For 6 crystals of three elements, the densities of states near the Fermi level were calculated with PBE+D3(BJ), using CP2K. The results are gathered in the table below. Before these calculations, the structures had been relaxed with another method, PBEsol. Unlike the other columns, the mean atomic mass does not come from the calculations but from the formula of each crystal.

```
crystal   structure  mean atomic mass (u)  DOS within 0.2 eV of the Fermi level (states/eV per atom)
Mg4CuAs3      P-6m2                 48.19                                                       0.16
Cu6AsP3        R-3m                 54.91                                                       0.60
BiSbTe4       P-6m2                140.19                                                       0.68
LiAlAg2     Heusler                 62.42                                                       0.26
Si2GeC       Pmn2_1                 35.20                                                       0.17
CdCuP      P6_3/mmc                 68.98                                                       0.27
```

Crystals with a higher mean atomic mass tend to have a higher density of states near the Fermi level as well. We should not read too much into this tendency. For Mg4CuAs3 the mean atomic mass is 48.19 u and for Si2GeC it is 35.20 u, so Mg4CuAs3 has the higher mean atomic mass. Its density of states near the Fermi level, however, is lower, at 0.16 states/eV per atom against 0.17 states/eV per atom. Among the crystals in the table, BiSbTe4 has the highest density of states near the Fermi level (0.68 states/eV per atom), and Mg4CuAs3 has the lowest density of states near the Fermi level (0.16 states/eV per atom).